The bulk modulus, basal-plane Drude plasma energy and c-axis product of resistivity and mean free path given below were computed for 6 crystals that contain aluminium at the PBEsol level, with VASP 6.6.1 used for all runs.

| crystal | bulk modulus (GPa) | basal-plane Drude plasma energy (eV) | c-axis product of resistivity and mean free path (×10⁻¹⁶ Ω m²) |
|---|---|---|---|
| Nb2AlN (R-3m) | 179.2 | 3.9 | 32.64 |
| AlCoAg (I4mm) | 148.3 | 4.5 | 12.22 |
| Al2CuRu3 (P-3m1) | 227.3 | 5.0 | 9.12 |
| TiAlIr (I4mm) | 177.3 | 3.0 | 13.92 |
| TiAl2Ag (P4/mmm) | 117.3 | 4.0 | 10.12 |
| Zr2AlRu3 (P-3m1) | 206.6 | 3.9 | 12.14 |

No consistent tendency linking bulk modulus to c-axis product of resistivity and mean free path can be made out from these data. Nb2AlN and TiAlIr have almost the same bulk modulus (179.2 GPa and 177.3 GPa), but clearly differ in c-axis product of resistivity and mean free path (32.64 ×10⁻¹⁶ Ω m² and 13.92 ×10⁻¹⁶ Ω m²). In terms of bulk modulus, Al2CuRu3 comes out on top with 227.3 GPa, and TiAl2Ag at the bottom with 117.3 GPa.